For 16 crystals that contain oxygen, the bulk modulus, volume per atom, density and Young's modulus were calculated with rigid-ion Morse. The calculations were performed with LAMMPS 22 Jul 2025, and the results are collected in the table.

```json
[
  {"crystal": "Ba2MnO3 (C2/c)", "bulk modulus (GPa)": 60.11, "volume per atom (Å³)": 18.3, "density (g/cm³)": 5.7, "Young's modulus (GPa)": 71},
  {"crystal": "MgZn4O5 (Cm)", "bulk modulus (GPa)": 145.04, "volume per atom (Å³)": 11.7, "density (g/cm³)": 5.2, "Young's modulus (GPa)": 100},
  {"crystal": "CaMgSn2O6 (R3)", "bulk modulus (GPa)": 138.08, "volume per atom (Å³)": 12.4, "density (g/cm³)": 5.3, "Young's modulus (GPa)": 170},
  {"crystal": "ZnGe2O5 (P-1)", "bulk modulus (GPa)": 106.44, "volume per atom (Å³)": 10.6, "density (g/cm³)": 5.7, "Young's modulus (GPa)": 172},
  {"crystal": "Ba2SrCaTi4O12 (I4/mmm)", "bulk modulus (GPa)": 167.00, "volume per atom (Å³)": 12.3, "density (g/cm³)": 5.3, "Young's modulus (GPa)": 225},
  {"crystal": "Ba2CaSn3O9 (Cmmm)", "bulk modulus (GPa)": 155.09, "volume per atom (Å³)": 13.7, "density (g/cm³)": 6.6, "Young's modulus (GPa)": 226},
  {"crystal": "Ca2ZrSnO6 (P4/mmm)", "bulk modulus (GPa)": 171.49, "volume per atom (Å³)": 13.5, "density (g/cm³)": 4.7, "Young's modulus (GPa)": 241},
  {"crystal": "Zn4Si3GeO12 (R3)", "bulk modulus (GPa)": 220.91, "volume per atom (Å³)": 9.0, "density (g/cm³)": 5.6, "Young's modulus (GPa)": 244},
  {"crystal": "BaSr2Zr3O9 (Cmmm)", "bulk modulus (GPa)": 180.99, "volume per atom (Å³)": 14.5, "density (g/cm³)": 5.6, "Young's modulus (GPa)": 256},
  {"crystal": "Ba4SrZr5O15 (Cmmm)", "bulk modulus (GPa)": 180.46, "volume per atom (Å³)": 14.7, "density (g/cm³)": 6.0, "Young's modulus (GPa)": 260},
  {"crystal": "Sc3AlO6 (R3)", "bulk modulus (GPa)": 219.74, "volume per atom (Å³)": 10.9, "density (g/cm³)": 3.9, "Young's modulus (GPa)": 268},
  {"crystal": "ZrSiGeSnO8 (Pmmm)", "bulk modulus (GPa)": 262.79, "volume per atom (Å³)": 10.7, "density (g/cm³)": 5.7, "Young's modulus (GPa)": 303},
  {"crystal": "TiSnO4 (Pmmm)", "bulk modulus (GPa)": 219.85, "volume per atom (Å³)": 11.2, "density (g/cm³)": 5.7, "Young's modulus (GPa)": 308},
  {"crystal": "GeSnO4 (Pmmm)", "bulk modulus (GPa)": 243.88, "volume per atom (Å³)": 10.7, "density (g/cm³)": 6.6, "Young's modulus (GPa)": 331},
  {"crystal": "ZrSi2GeO8 (P-1)", "bulk modulus (GPa)": 284.00, "volume per atom (Å³)": 9.6, "density (g/cm³)": 5.0, "Young's modulus (GPa)": 356},
  {"crystal": "SiGeO4 (P2_1/c)", "bulk modulus (GPa)": 290.68, "volume per atom (Å³)": 8.9, "density (g/cm³)": 5.1, "Young's modulus (GPa)": 390}
]
```

Where the bulk modulus is higher, the Young's modulus is mostly higher too. One deviation from the trend is found when MgZn4O5 is compared with ZnGe2O5: with a higher bulk modulus (145.04 GPa against 106.44 GPa), MgZn4O5 nevertheless has a Young's modulus that is lower (100 GPa against 172 GPa). The tendency is also not followed by Zn4Si3GeO12 and Ba4SrZr5O15. A higher bulk modulus is computed for Zn4Si3GeO12 (220.91 GPa) than for Ba4SrZr5O15 (180.46 GPa), whereas the Young's modulus of Zn4Si3GeO12, 244 GPa, is lower than that of Ba4SrZr5O15, 260 GPa. The highest Young's modulus in the table is found for SiGeO4, at 390 GPa, and the lowest for Ba2MnO3, at 71 GPa. Averaged over the 4 crystals that contain silicon, the Young's modulus is 323 GPa. For the other crystals, the average is 219 GPa.